# Crystals of space group F-43m that contain tungsten, densities of states near the Fermi level

I ran PBE calculations in Quantum ESPRESSO for 7 crystals of space group F-43m that contain tungsten, and the table collects their densities of states near the Fermi level. I took the mean atomic mass straight from the formula, not from the calculations.

| crystal | DOS within 0.2 eV of the Fermi level (states/eV per atom) | mean atomic mass (u) |
|---|---|---|
| KCaNbWO6 | 0.243 | 45.2 |
| HfTiW4 | 0.428 | 160.3 |
| ZrHfW4 | 0.430 | 167.5 |
| HfTaW4 | 0.458 | 182.5 |
| TiAlWMo | 1.069 | 88.7 |
| TiNiWMo | 1.281 | 96.6 |
| TiCo4W | 1.552 | 77.9 |

Of all entries, TiCo4W has the highest density of states near the Fermi level, at 1.552 states/eV per atom, and KCaNbWO6 has the lowest, at 0.243 states/eV per atom. In this set, density of states near the Fermi level and mean atomic mass do not seem to be related in any clear way. Averaged over the 4 crystals that contain titanium, the density of states near the Fermi level is 1.083 states/eV per atom, against 0.377 states/eV per atom for the rest.